### Values of mean nearest-neighbour distance and density for crystals of space group Pmm2 that contain sulfur

Below are 13 crystals of space group Pmm2 that contain sulfur. Their mean nearest-neighbour distance and density come from calculations with PET-OMAD-S, run in UPET. The mean atomic mass is not a calculated result. It follows directly from the formula of each crystal.

\begin{tabular}{lrrr}
\hline
crystal & mean nearest-neighbour distance (Å) & density (g/cm³) & mean atomic mass (u) \\
\hline
Sr2VInS6 & 2.447 & 3.71 & 53.3 \\
ScAuTeS & 2.539 & 7.57 & 100.4 \\
ScCuTeS & 2.435 & 5.37 & 67.0 \\
Ta2Nb2TeC2S & 2.375 & 10.40 & 91.4 \\
Zn6Te2SeS3 & 2.411 & 5.06 & 68.6 \\
MgCdSeS & 2.504 & 4.07 & 61.9 \\
ZnCdHg2Se2S2 & 2.471 & 6.62 & 100.1 \\
HgPbTeS & 2.730 & 8.01 & 141.9 \\
Pb2SeS & 2.979 & 8.04 & 131.4 \\
Na2Mg2CS & 2.426 & 1.87 & 23.1 \\
MgCdTeS & 2.573 & 4.35 & 74.1 \\
KScTeS & 2.679 & 2.83 & 60.9 \\
KInTeS & 2.710 & 3.63 & 78.4 \\
\hline
\end{tabular}

Of all the crystals here, Ta2Nb2TeC2S has the highest density, with 10.40 g/cm³. The lowest density is found for Na2Mg2CS, with 1.87 g/cm³. Most crystals with a higher mean atomic mass also have a higher density. This is a tendency, not a strict rule. Not every pair fits. Compare KInTeS (mean atomic mass 78.4 u, density 3.63 g/cm³) with ScCuTeS (mean atomic mass 67.0 u, density 5.37 g/cm³). The mean atomic mass is higher for KInTeS, and yet the density is lower. At first sight it is odd that KInTeS is less dense than ScCuTeS, since its atoms are heavier. The volume per atom explains it. It is 35.910 Å³ for KInTeS and 20.731 Å³ for ScCuTeS. Because density is mass over volume, this difference outweighs the larger mass. It helps to look at a subset. Among the crystals, 3 contain magnesium. Their mean density is 3.43 g/cm³, against 6.12 g/cm³ for the remaining ones.